# Crystals with the half-Heusler structure: elastic constant C12, Debye temperature and minimum direct gap

Here is what I got for 10 crystals with the half-Heusler structure. The table lists their elastic constant C12, Debye temperature and minimum direct gap, all calculated with PBEsol in VASP 6.6.1.

| crystal | C12 (GPa) | elastic Debye temperature (K) | minimum direct gap (eV) |
|---|---|---|---|
| ZrNF | 103 | 514.45 | 3.8 |
| LiGaC | 22 | 766.55 | 1.9 |
| ZrCoSb | 78 | 403.20 | 1.8 |
| TiPtSn | 119 | 301.37 | 1.5 |
| NbRuP | 182 | 409.99 | 1.4 |
| ScNiP | 93 | 527.32 | 1.4 |
| VCoSn | 107 | 365.73 | 1.2 |
| TaTlPt | 141 | 234.68 | 1.0 |
| NbRhPb | 123 | 274.16 | 1.0 |
| ZrAlAu | 97 | 316.11 | 0.5 |

I see a tendency for a higher Debye temperature to come with a larger minimum direct gap, with a few entries that don't follow it. I'd point to ScNiP and ZrCoSb as one exception. The Debye temperature is 527.32 K for ScNiP and 403.20 K for ZrCoSb, while the minimum direct gap is 1.4 eV for ScNiP and 1.8 eV for ZrCoSb, so the minimum direct gap of ScNiP is smaller despite its higher Debye temperature.